**Reading a table of distance to the site's neighbours, density of states near the Fermi level and change in volume per atom for point defects in crystals that contain barium**

Each row of the table is one of 11 point defects in crystals that contain barium, and the columns give the distance to the site's neighbours, density of states near the Fermi level and change in volume per atom. These values were obtained by calculation with PBEsol in VASP 6.6.1.

```
crystal    crystal structure                      defect  mean distance to neighbours (Å)  DOS within 0.4 eV of the Fermi level (states/eV per atom)  change in volume (%)
BaLaCuBO5               P4bm  In-doped, cell of 36 atoms                           2.0735                                                        0.0                   3.0
BaIr2B2               I4/mmm   O-doped, cell of 25 atoms                           2.3782                                                        0.3                   2.1
Ba2CuH6                 Cmce                     4.17% O                           1.9356                                                        0.2                   0.9
BaCuO2                  Cmcm                     12.5% N                           1.8285                                                        0.3                   0.7
BaSrSi4                 P2/m  Al-doped, cell of 24 atoms                           2.4419                                                        0.3                   0.6
BaPtSb                 P-6m2  In-doped, cell of 24 atoms                           2.6549                                                        0.6                  -0.1
BaAl4                 I4/mmm                       20% K                           3.5273                                                        0.3                  -0.3
BaPd2As2              P4/mmm                     16.7% K                           3.4602                                                        0.5                  -1.1
BaRu2As2              I4/mmm                      10% Zn                           2.5084                                                        0.5                  -1.1
KBaNa4                 P-6m2                    4.17% Hf                           3.5417                                                        0.8                  -2.8
BaN2                    C2/c                      25% Zr                           2.5199                                                        0.5                 -12.6
```

There is a tendency here, though not a strict law. A larger change in volume per atom generally goes with a lower density of states near the Fermi level. In-doped BaPtSb and BaPd2As2 with 16.7% K run against this tendency. In-doped BaPtSb has the larger change in volume per atom of the two (-0.1 % and -1.1 %), while its density of states near the Fermi level is higher (0.6 states/eV per atom and 0.5 states/eV per atom). Of all the crystals listed, In-doped BaLaCuBO5 has the largest change in volume per atom and BaN2 with 25% Zr the smallest change in volume per atom, with 3.0 % and -12.6 %.